Listed below are the calculated Debye temperature, Young's modulus, mean nearest-neighbour distance and lattice parameter c of 8 crystals with the wurtzite structure. The calculations were done with RPBE in SIESTA.

```json
[
  {"crystal": "CdTe", "elastic Debye temperature (K)": 152.37, "Young's modulus (GPa)": 33, "mean nearest-neighbour distance (Å)": 2.893, "c (Å)": 7.70},
  {"crystal": "HgTe", "elastic Debye temperature (K)": 137.06, "Young's modulus (GPa)": 37, "mean nearest-neighbour distance (Å)": 2.879, "c (Å)": 7.62},
  {"crystal": "MgTe", "elastic Debye temperature (K)": 186.75, "Young's modulus (GPa)": 32, "mean nearest-neighbour distance (Å)": 2.855, "c (Å)": 7.59},
  {"crystal": "ZnTe", "elastic Debye temperature (K)": 216.58, "Young's modulus (GPa)": 56, "mean nearest-neighbour distance (Å)": 2.707, "c (Å)": 7.21},
  {"crystal": "GaAs", "elastic Debye temperature (K)": 319.79, "Young's modulus (GPa)": 94, "mean nearest-neighbour distance (Å)": 2.530, "c (Å)": 6.79},
  {"crystal": "GaP", "elastic Debye temperature (K)": 415.58, "Young's modulus (GPa)": 117, "mean nearest-neighbour distance (Å)": 2.416, "c (Å)": 6.49},
  {"crystal": "HfN", "elastic Debye temperature (K)": 281.31, "Young's modulus (GPa)": 125, "mean nearest-neighbour distance (Å)": 2.137, "c (Å)": 5.70},
  {"crystal": "GaN", "elastic Debye temperature (K)": 583.43, "Young's modulus (GPa)": 234, "mean nearest-neighbour distance (Å)": 1.990, "c (Å)": 5.30}
]
```

The largest mean nearest-neighbour distance in the table belongs to CdTe, with 2.893 Å, and the smallest mean nearest-neighbour distance to GaN, with 1.990 Å. The order of the crystals by mean nearest-neighbour distance matches their order by lattice parameter c in every case. Consider GaN 1.990 Å, GaP 2.416 Å, GaAs 2.530 Å. Here one element is exchanged for the one below it in the same group, and each exchange raises the mean nearest-neighbour distance.